**Crystals of space group R3m that contain iodine and their calculated transverse speed of sound and lattice parameter c**

We used UPET with PET-OMat-S to calculate the transverse speed of sound and lattice parameter c of 10 crystals of space group R3m that contain iodine, and the table summarizes what came out.

\begin{tabular}{lrr}
\hline
crystal & transverse speed of sound (km/s) & c (Å) \\
\hline
AgAuI2 & 1.0 & 22.6813 \\
LiAuI2 & 1.1 & 21.9208 \\
CuAuI2 & 1.2 & 22.0417 \\
NiAgAsI & 1.4 & 21.3241 \\
Mg2AsI & 1.6 & 22.9526 \\
NaBiPI & 1.7 & 23.7855 \\
CrCuAsI & 1.7 & 20.6631 \\
BaZrPI & 2.0 & 24.4553 \\
SrZrPI & 2.1 & 23.0858 \\
NaTiIN & 2.6 & 21.4561 \\
\hline
\end{tabular}

No consistent trend links the transverse speed of sound to the lattice parameter c in these data.